For 15 crystals of space group P4/mmm, the Poisson's ratio, formation energy and Young's modulus given below were calculated with PBE using VASP.

| crystal | Poisson's ratio | formation energy (eV/atom) | Young's modulus (GPa) |
|---|---|---|---|
| NbCu | 0.3529 | 0.084 | 143 |
| TaNbSi2 | 0.3201 | -0.135 | 169 |
| SrTiAl2O6 | 0.2363 | -2.612 | 291 |
| TiTaAl5Co | 0.2467 | -0.241 | 197 |
| SrHfAl2O6 | 0.2239 | -2.915 | 321 |
| Sr3Zr2SnO9 | 0.2522 | -2.916 | 222 |
| CsHgIBr2 | 0.3359 | -1.003 | 21 |
| Ba2Sn3PbO9 | 0.2453 | -1.915 | 210 |
| WSiGe | 0.1822 | -0.100 | 371 |
| SrZrAl2O6 | 0.2206 | -2.930 | 322 |
| TaNbRu2 | 0.3430 | -0.276 | 224 |
| ScZrRu6C2 | 0.2431 | -0.345 | 385 |
| CdCo2Si | 0.2915 | -0.203 | 197 |
| Sc2PN | 0.2053 | -1.321 | 219 |
| MgCdO2 | 0.2941 | -1.728 | 169 |

The Poisson's ratio and the Young's modulus tend to move in opposite directions: a higher Poisson's ratio usually means a lower Young's modulus. The tendency does not hold for TaNbRu2 and TiTaAl5Co. Although TaNbRu2 has the higher Poisson's ratio, 0.3430 compared with 0.2467, its Young's modulus of 224 GPa is higher than the 197 GPa of TiTaAl5Co. ScZrRu6C2 and Sc2PN form a further exception: ScZrRu6C2 has the higher Poisson's ratio (0.2431 against 0.2053), yet its Young's modulus of 385 GPa is higher than the 219 GPa of Sc2PN. Along SrTiAl2O6 291 GPa, SrZrAl2O6 322 GPa, SrHfAl2O6 321 GPa, where one element is replaced by the next in its group, the Young's modulus follows no steady direction.